# Notes on crystals of the NiAs type that contain selenium: lattice parameter c and minimum optical phonon frequency

This table gives the lattice parameter c and minimum optical phonon frequency of 8 crystals of the NiAs type that contain selenium. The values are results of calculations with PET-OMat-S in UPET.

```
crystal	c (Å)	min. optical phonon at Γ (cm⁻¹)
TiSe	6.74	165.37
ZrSe	7.58	143.14
MnSe	5.96	127.48
NiSe	5.20	101.02
CoSe	5.19	84.36
CdSe	6.69	53.38
PbSe	7.56	-39.52
SnSe	7.39	-60.83
```

The minimum optical phonon frequency spans a range from -60.83 cm⁻¹ for SnSe to 165.37 cm⁻¹ for TiSe. Knowing the minimum optical phonon frequency of a crystal in this table does not tell us much about its lattice parameter c.

By convention, imaginary phonon frequencies appear in the table with a negative sign. Such a frequency means that this form of the structure is not stable.